### Values of ionisation energy, surface energy and band gap in films that contain cadmium

We computed the ionisation energy, surface energy and band gap of 11 films that contain cadmium at the PBE level in VASP, and the table gathers the values.

| crystal | crystal structure | film | ionisation energy (eV) | surface energy (J/m²) | band gap (eV) |
|---|---|---|---|---|---|
| CdZnS2(11-20) | P3m1 | 8.0 Å | 6.136 | 0.27 | 2.11 |
| ZnCdBrN(11-20) | R3m | 5.2 Å | 4.974 | 0.06 | 0.62 |
| Cd5Te3Se2(010) | Cm | 9.1 Å | 5.473 | 0.21 | 1.34 |
| Cd2As2O7(110) | C2/m | 11.1 Å | 7.296 | 0.36 | 1.86 |
| Cd4SeS3(11-20) | P3m1 | 6.4 Å | 5.998 | 0.31 | 1.91 |
| Cd2SeS(11-20) | R3m | 6.4 Å | 5.773 | 0.32 | 1.59 |
| CdS(110) | zinc blende | 6.2 Å | 5.892 | 0.38 | 1.76 |
| Cd5Te4Se(010) | R3m | 6.9 Å | 5.359 | 0.22 | 1.43 |
| Cd5Te2Se3(100) | Imm2 | 9.0 Å | 5.542 | 0.22 | 1.36 |
| In2CdSe4(101) | I-42m | 5.3 Å | 5.830 | 0.38 | 1.32 |
| Cd3Se2S(110) | Cmc2_1 | 4.2 Å | 5.994 | 0.21 | 2.19 |

Looking at the band gap, the largest value belongs to Cd3Se2S(110) (2.19 eV) and the smallest to ZnCdBrN(11-20) (0.62 eV). Broadly, where the ionisation energy is higher, the band gap is larger too. The trend does not hold for Cd2As2O7(110) and Cd3Se2S(110). Although the ionisation energy of Cd2As2O7(110) is higher (7.296 eV versus 5.994 eV), its band gap (1.86 eV) is smaller than that of Cd3Se2S(110) (2.19 eV).